The table below lists the volume per atom and density of 8 crystals that contain iodine, calculated with revPBE+D3 in SIESTA 5.4.2. The formula alone determines the mean atomic mass, so that column is not a result of the calculations.

| crystal | structure | volume per atom (Å³) | mean atomic mass (u) | density (g/cm³) |
|---|---|---|---|---|
| Cd2AsI | P3m1 | 33.64 | 106.66 | 5.265 |
| MgI2 | R-3m | 34.80 | 92.70 | 4.424 |
| Sr2IBrCl2 | R3m | 34.93 | 75.49 | 3.588 |
| LaI3 | P6_3/m | 39.29 | 129.90 | 5.490 |
| MgHgI4 | P2_1/m | 40.26 | 122.08 | 5.035 |
| Mg2CdHgI8 | Pm | 40.34 | 114.73 | 4.723 |
| MgCdI4 | P2_1/m | 40.41 | 107.39 | 4.413 |
| BiI | C2/m | 41.49 | 167.94 | 6.722 |

In most cases a crystal with a higher mean atomic mass than another also has a larger volume per atom. One pair that goes against it is LaI3 (mean atomic mass 129.90 u, volume per atom 39.29 Å³) and MgCdI4 (mean atomic mass 107.39 u, volume per atom 40.41 Å³). LaI3 has the higher mean atomic mass, yet its volume per atom is smaller.